Films with (100) faces: density of states near the Fermi level and work function

Values of density of states near the Fermi level and work function for 17 films with (100) faces are given below. They were calculated with VASP 6.6.1 at the PW91 level. Relaxation of the structures was done earlier with PBEsol, not with the method used here.

```
crystal,crystal structure,film,DOS within 0.2 eV of the Fermi level (states/eV per atom),work function (eV)
PtSi(100),–,"11 Å, Si at the surface",0.277,4.97
Si3C(100),Pmn2_1,8.4 Å,0.170,4.88
AlCuRu2(100),Pmn2_1,8.6 Å,0.883,4.86
CoWSi(100),Pnma,9.0 Å,0.931,4.85
NbIrSi(100),Pnma,9.6 Å,0.499,4.83
PdSe2(100),Pa-3,9.5 Å,0.409,4.80
PdPtSiGe(100),Pmn2_1,7.1 Å,0.394,4.73
NiGe(100),Pnma,10.6 Å,0.438,4.68
ZrCo2Si2(100),I4/mmm,3.7 Å,0.886,4.67
V2CoRuGe2(100),Pmn2_1,9.4 Å,1.050,4.65
NiPtSiGe(100),Pmn2_1,5.3 Å,0.455,4.61
HfNi2Si2(100),I4/mmm,3.7 Å,0.628,4.46
AlPt4Si3(100),–,"11 Å, Al at the surface",0.450,4.33
GeSn(100),C2/m,16.1 Å,0.456,4.32
LuNi2B2C(100),I4/mmm,6.9 Å,0.504,4.32
HfTiSi2(100),Pmn2_1,7.4 Å,0.604,3.80
Li4NiPdAs4(100),C2/m,6.3 Å,0.207,3.31
```

In this table the density of states near the Fermi level and the work function show no clear relation.